Volume per atom, elastic constant C12 and elastic constant C44, calculated for crystals that contain manganese

The table gives volume per atom, elastic constant C12 and elastic constant C44 for 11 crystals that contain manganese, calculated with PBE in the unnamed plane-wave code.

```
crystal            volume per atom (Å³)  C12 (GPa)  C44 (GPa)
MgMnO3 (R-3)                       9.92        121      80.26
MnAg2Sn (Heusler)                 18.80         82      37.73
MnO2 (Fd-3m)                      11.16         74      85.93
Ti2MnFe (P4/mmm)                  13.09        107      66.25
Li6MnCl8 (Fm-3m)                  18.60         20      20.12
ZrMnF6 (Fm-3m)                    17.93         30      12.15
MnCo2Si (Heusler)                 11.14        173     144.83
MnFePd6 (Fm-3m)                   14.88        138      90.10
MnSi (P2_13)                      11.53        113     144.23
MnAlCoSi (F-43m)                  11.20        139     121.51
MnHgS2 (P-4m2)                    24.24         36      22.61
```

Where the volume per atom is larger, the elastic constant C44 is mostly lower. An exception is MnSi. Its volume per atom, 11.53 Å³, is larger than that of MgMnO3, 9.92 Å³, but its elastic constant C44, 144.23 GPa, is higher than the 80.26 GPa of MgMnO3.